Using LDA in Quantum ESPRESSO 7.5, we computed the density of states near the Fermi level and work function of 9 films that contain copper. The table summarizes these results. The geometries come from an earlier relaxation with PBEsol.

```
crystal         crystal structure                     film  DOS within 0.2 eV of the Fermi level (states/eV per atom)  work function (eV)
TiCu(001)                  P4/nmm                   17.5 Å                                                        0.9               4.308
CuTe(110)               rock salt                    5.7 Å                                                        0.7               4.945
Al4CuRh(100)                 I422                   12.0 Å                                                        0.4               4.426
Cu2Pt(001)                 I4/mmm                   19.6 Å                                                        0.4               4.797
Al2Cu(001)                      –  12 Å, Cu at the surface                                                        0.4               4.470
Al3NiCu(11-20)               P3m1                    8.1 Å                                                        0.3               4.849
Cu2Au(110)                      –   8 Å, Au at the surface                                                        0.3               5.347
Cu3Au2(0001)                    –  10 Å, Au at the surface                                                        0.3               5.300
CuAu(100)                    Pmmn                    5.6 Å                                                        0.3               5.127
```

The work function spans from 4.308 eV for TiCu(001) to 5.347 eV for Cu2Au(110). Crystals with a larger work function tend to have a lower density of states near the Fermi level. The trend is not strict. An exception appears for CuTe(110) and Al4CuRh(100). Their work functions are 4.945 eV and 4.426 eV, so the work function of CuTe(110) is larger. Their densities of states near the Fermi level are 0.7 states/eV per atom and 0.4 states/eV per atom, so the density of states near the Fermi level of CuTe(110) is higher. The 3 crystals that contain gold have a mean work function of 5.258 eV. The remaining crystals average 4.633 eV.